Calculated surface energy, mean nearest-neighbour distance and minimum direct gap of films with (110) faces

The following table contains the surface energy, mean nearest-neighbour distance and minimum direct gap of 13 films with (110) faces. These values were obtained by calculation with LDA, run in the unnamed code.

<table>
<tr><th>crystal</th><th>crystal structure</th><th>film</th><th>surface energy (J/m²)</th><th>mean nearest-neighbour distance (Å)</th><th>minimum direct gap (eV)</th></tr>
<tr><td>K3Sb(110)</td><td>Fm-3m</td><td>14.5 Å</td><td>0.336</td><td>3.4310</td><td>0.49</td></tr>
<tr><td>AlAgTe2(110)</td><td>I-42d</td><td>8.8 Å</td><td>0.416</td><td>2.5973</td><td>1.44</td></tr>
<tr><td>PbTe(110)</td><td>rock salt</td><td>18.1 Å</td><td>0.440</td><td>3.0590</td><td>0.65</td></tr>
<tr><td>InSb(110)</td><td>zinc blende</td><td>4.6 Å</td><td>0.448</td><td>2.7522</td><td>1.30</td></tr>
<tr><td>In4Se3(110)</td><td>Pnnm</td><td>9.3 Å</td><td>0.485</td><td>2.6982</td><td>0.27</td></tr>
<tr><td>GaSb(110)</td><td>zinc blende</td><td>8.6 Å</td><td>0.641</td><td>2.6081</td><td>0.97</td></tr>
<tr><td>TiO2(110)</td><td>rutile</td><td>12.9 Å</td><td>0.749</td><td>1.8499</td><td>2.08</td></tr>
<tr><td>CaF2(110)</td><td>fluorite</td><td>20.7 Å</td><td>0.810</td><td>2.2783</td><td>5.96</td></tr>
<tr><td>SiS2(110)</td><td>I-42d</td><td>17.1 Å</td><td>0.823</td><td>2.0978</td><td>2.33</td></tr>
<tr><td>MgV2O6(110)</td><td>C2/m</td><td>12.7 Å</td><td>0.888</td><td>1.7266</td><td>2.54</td></tr>
<tr><td>Li2SiO3(110)</td><td>Cmc2_1</td><td>13.7 Å</td><td>1.821</td><td>1.6829</td><td>4.70</td></tr>
<tr><td>AlN(110)</td><td>zinc blende</td><td>4.6 Å</td><td>2.699</td><td>1.8075</td><td>2.13</td></tr>
<tr><td>BN(110)</td><td>zinc blende</td><td>11.5 Å</td><td>3.477</td><td>1.5163</td><td>2.85</td></tr>
</table>

The table showed a tendency for the surface energy to be lower in crystals where the mean nearest-neighbour distance was larger. Compared with AlAgTe2(110), InSb(110) had a larger mean nearest-neighbour distance, 2.7522 Å against 2.5973 Å, and yet a higher surface energy, 0.448 J/m² against 0.416 J/m², contrary to the tendency.